**Computed band gap, volume per atom and formation energy across crystals of three elements**

This table summarizes band gap, volume per atom and formation energy of 13 crystals of three elements, as computed at the rVV10 level with Quantum ESPRESSO.

```
crystal   structure  band gap (eV)  volume per atom (Å³)  formation energy (eV/atom)
YSiTe3        P-31m            0.6                  33.6                     -0.7199
GeSnSe2      Pmc2_1            0.6                  26.7                     -0.3689
GeSnS4       I4_1/a            0.7                  24.5                     -0.4255
Ge2SeS       Pmn2_1            1.0                  23.6                     -0.3434
ScCuS2        I-42d            1.1                  21.4                     -1.2892
MoAsBr        P-6m2            0.0                  21.0                     -0.0351
ReSnS4        P-6m2            0.0                  20.8                     -0.2444
B3SbN2     P6_3/mmc            0.0                  14.4                      1.4214
Si7Ge2C5        R3m            0.0                  14.0                      0.0884
NbAlN2         P3m1            0.0                  12.4                     -0.9802
WMoN2          P3m1            0.0                  12.1                     -0.1722
Ta2WN3          P-6            0.0                  11.6                     -0.7728
TaVN2         P-6m2            0.0                  10.1                     -1.1555
```

Where the volume per atom is larger, the band gap is usually larger too. An exception is YSiTe3, whose volume per atom of 33.6 Å³ exceeds that of ScCuS2 (21.4 Å³), yet whose band gap (0.6 eV) is smaller than that of ScCuS2 (1.1 eV). A mean volume per atom of 12.1 Å³ is found for the 5 crystals that contain nitrogen. The remaining crystals average 23.2 Å³.